### Calculated minimum direct gaps of crystals that contain lead

For 9 crystals that contain lead, the minimum direct gaps were calculated with PBE in GPAW. The values are collected in the following table. The structures were taken from an earlier relaxation with LDA. The mean atomic mass in the table is not a calculated result but follows directly from the chemical formula.

```
crystal             mean atomic mass (u)  minimum direct gap (eV)
HgPbTeSe (P3m1)                      154                      0.5
PbS (rock salt)                      120                      0.2
HgPbS2 (R3m)                         118                      1.1
CsPbBr3 (Amm2)                       116                      1.5
CdPbS2 (P3m1)                         96                      1.8
BaHf2PbO6 (P4/mmm)                    80                      3.8
MgPbS2 (R3m)                          74                      1.7
HfTiPb2O6 (Pmm2)                      74                      2.3
ZrTiPb2O6 (I4mm)                      65                      2.6
```

Of all entries, BaHf2PbO6 shows the largest minimum direct gap and PbS the smallest, with values of 3.8 eV and 0.2 eV. The table shows a tendency for the mean atomic mass to be lower in crystals whose minimum direct gap is larger. The comparison of BaHf2PbO6 with MgPbS2 departs from the trend: the minimum direct gap is 3.8 eV for BaHf2PbO6 and 1.7 eV for MgPbS2, but the mean atomic mass is 80 u and 74 u, so BaHf2PbO6 has the higher value. The mean minimum direct gap is 2.9 eV among the 3 crystals that contain oxygen and 1.1 eV among the others.